**Maximum atomic spin moment and maximum shift of a host atom of point defects in crystals that contain oxygen**

Each of the 9 point defects in crystals that contain oxygen in the table was calculated with WC in SIESTA 5.4.2, and the table gives the resulting maximum atomic spin moment and maximum shift of a host atom.

| crystal | crystal structure | defect | max. spin moment of an atom (μB) | max. shift of a host atom (Å) |
|---|---|---|---|---|
| NiAs2O4 | P4_2/mbc | O vacancy (next to 2 As and 1 Ni), cell of 27 atoms | 1.576 | 0.576 |
| LaNbO4 | I4_1/a | La vacancy, cell of 23 atoms | 0.628 | 0.446 |
| InGaZnO4 | R3m | Ga vacancy, cell of 27 atoms | 0.540 | 0.427 |
| Ti3PbO8 | Cmmm | Ti vacancy (site 1 of 2), cell of 23 atoms | 0.601 | 0.378 |
| Mg3Zn2CdO6 | P3m1 | Mg vacancy (site 2 of 3), cell of 35 atoms | 0.444 | 0.290 |
| Hf3GeO8 | P-43m | Hf vacancy, cell of 23 atoms | 0.586 | 0.203 |
| TiSiO4 | Pnc2 | Ti vacancy, cell of 23 atoms | 0.662 | 0.165 |
| Zn2SiO4 | I-42d | Zn vacancy, cell of 27 atoms | 0.262 | 0.148 |
| MgZn2O3 | C2/m | Zn vacancy (site 2 of 2), cell of 23 atoms | 0.203 | 0.129 |

Of all the entries, the O vacancy in NiAs2O4 reaches the largest maximum shift of a host atom and the Zn vacancy in MgZn2O3 the smallest, with 0.576 Å and 0.129 Å respectively. There is a general tendency for a larger maximum shift of a host atom to go with a larger maximum atomic spin moment. The tendency does not hold for the Ga vacancy in InGaZnO4 and the Ti vacancy in TiSiO4. Although the maximum shift of a host atom of the Ga vacancy in InGaZnO4 is larger (0.427 Å compared with 0.165 Å), its maximum atomic spin moment of 0.540 μB is smaller than the 0.662 μB of the Ti vacancy in TiSiO4.